## Calculated density and volume per atom of crystals of four elements

Here we look at 10 crystals of four elements. Their density and volume per atom were calculated in the unnamed code with PBE, and the table below shows the results. The column with the mean atomic mass is derived from the formula and does not come from the calculations.

| crystal | structure | mean atomic mass (u) | density (g/cm³) | volume per atom (Å³) |
|---|---|---|---|---|
| Mg2Al3InO8 | Cm | 26.60 | 4.12 | 10.731 |
| Sc4AlInN6 | C2 | 33.81 | 4.98 | 11.277 |
| SrVZnO4 | I4mm | 38.28 | 5.04 | 12.604 |
| Al2Ga3InP6 | P1 | 46.98 | 3.59 | 21.715 |
| Si2GeSn2C3 | Cm | 50.28 | 5.16 | 16.191 |
| BaSrZr2O6 | Cmmm | 50.34 | 5.68 | 14.704 |
| Ti4CrFe2Co | R3m | 51.76 | 6.55 | 13.122 |
| SrZr2PbO6 | P4/mmm | 57.33 | 6.52 | 14.593 |
| InBSbN | P3m1 | 65.35 | 6.11 | 17.747 |
| LaGdGe2Sn2 | I-4m2 | 113.14 | 6.98 | 26.913 |

Crystals with a higher density tend to have a higher mean atomic mass as well. You can see an exception in Sc4AlInN6 and Al2Ga3InP6: Sc4AlInN6 has the higher density of the two, 4.98 g/cm³ compared with 3.59 g/cm³, and still its mean atomic mass (33.81 u) is lower than that of Al2Ga3InP6 (46.98 u).

For Al2Ga3InP6, the heavier atoms are outweighed by the room they take up, with a volume per atom of 21.715 Å³ against 11.277 Å³ for Sc4AlInN6. Dividing mass by volume per atom then gives Al2Ga3InP6 the lower density. The density ranges from 3.59 g/cm³ for Al2Ga3InP6 up to 6.98 g/cm³ for LaGdGe2Sn2.

Volumes calculated with PBE are usually slightly larger than measured, which makes the densities slightly too low.